# Elastic constant C33, Debye temperature and Poisson's ratio in crystals of space group P3m1, computed values

Below are 9 crystals of space group P3m1. We calculated their elastic constant C33, Debye temperature and Poisson's ratio with PET-OMAD-S, using UPET 0.3.1.

```
crystal     C33 (GPa)  elastic Debye temperature (K)  Poisson's ratio
Ta2NbMoC2         404                          398.0            0.318
YSc2In3N6         327                          548.7            0.263
MgCd2S3            91                          237.6            0.370
YAlO3              45                          382.4            0.328
Ga3InAsP3         150                          335.7            0.272
ZnCd3TeSe3         88                          184.2            0.358
Ta2NbCN2          673                          560.1            0.250
Al2InAs2P         127                          330.9            0.281
Cu2AgRu           265                          314.2            0.365
```

Crystals with a higher Poisson's ratio tend to have a lower Debye temperature. The trend is not strict. For Ta2NbMoC2 the Poisson's ratio is 0.318, for Ga3InAsP3 it is 0.272. So Ta2NbMoC2 has the higher Poisson's ratio. But the Debye temperature of Ta2NbMoC2 (398.0 K) is higher than that of Ga3InAsP3 (335.7 K). Of all crystals in the table, Ta2NbCN2 has the highest Debye temperature (560.1 K). ZnCd3TeSe3 has the lowest Debye temperature (184.2 K).